Results for films with (110) faces that contain rubidium: band gap, mean nearest-neighbour distance and surface energy

Each of the 6 films with (110) faces that contain rubidium in the table has its band gap, mean nearest-neighbour distance and surface energy listed, as calculated with PBE in VASP.

| crystal | crystal structure | film | band gap (eV) | mean nearest-neighbour distance (Å) | surface energy (J/m²) |
|---|---|---|---|---|---|
| RbBr(110) | rock salt | 9.9 Å | 3.7 | 3.3931 | 0.189 |
| CsRb(110) | CsCl type | 8.1 Å | 0.0 | 5.0826 | 0.072 |
| CsRbSnBr6(110) | F-43m | 7.9 Å | 1.7 | 2.8740 | 0.062 |
| RbNaTiF6(110) | F-43m | 12.0 Å | 4.2 | 2.0461 | 0.264 |
| Rb2BrCl(110) | P4/mmm | 11.6 Å | 3.9 | 3.4543 | 0.149 |
| CsRbPtCl6(110) | F-43m | 7.4 Å | 2.1 | 2.5967 | 0.089 |

No crystal here exceeds the band gap of RbNaTiF6(110), which is 4.2 eV, and none falls below that of CsRb(110), which is 0.0 eV. The band gap and the surface energy tend to rise together: a larger band gap usually comes with a higher surface energy. Compare CsRbSnBr6(110) with CsRb(110). With 1.7 eV, CsRbSnBr6(110) has a larger band gap than CsRb(110) (0.0 eV), and still its surface energy of 0.062 J/m² is lower than that of CsRb(110), which is 0.072 J/m². The 3 crystals that contain caesium have a mean band gap of 1.3 eV. The others average 3.9 eV.